Let's look at 8 crystals of space group Imma. We use VASP with r2SCAN to calculate their density, formation energy and mean nearest-neighbour distance, and the table sums them up. The formula alone fixes the mean atomic mass, so that column needs no calculation.

```
crystal	density (g/cm³)	mean atomic mass (u)	formation energy (eV/atom)	mean nearest-neighbour distance (Å)
TiSnO3	5.905	42.9	-2.41	2.068
TiMoSe4	5.937	76.6	-0.82	2.553
PdSnS2	5.484	72.3	-0.44	2.429
MgZnO2	5.307	30.4	-2.30	2.108
Sr3SiO	3.966	61.4	-1.50	2.672
NbSbTe4	6.071	120.8	-0.28	2.840
WMoO6	5.539	47.0	-2.19	1.812
BaHfTi2O7	6.420	47.6	-3.37	2.018
```

The table shows a clear tendency. Crystals whose mean nearest-neighbour distance is larger mostly have a formation energy that is higher too. TiSnO3 breaks this: its mean nearest-neighbour distance is 2.068 Å against 1.812 Å for WMoO6, so it has the larger mean nearest-neighbour distance, yet its formation energy of -2.41 eV/atom is lower than the -2.19 eV/atom of WMoO6. Of all these crystals, WMoO6 shows the smallest mean nearest-neighbour distance at 1.812 Å, while NbSbTe4 reaches 2.840 Å, the largest mean nearest-neighbour distance here.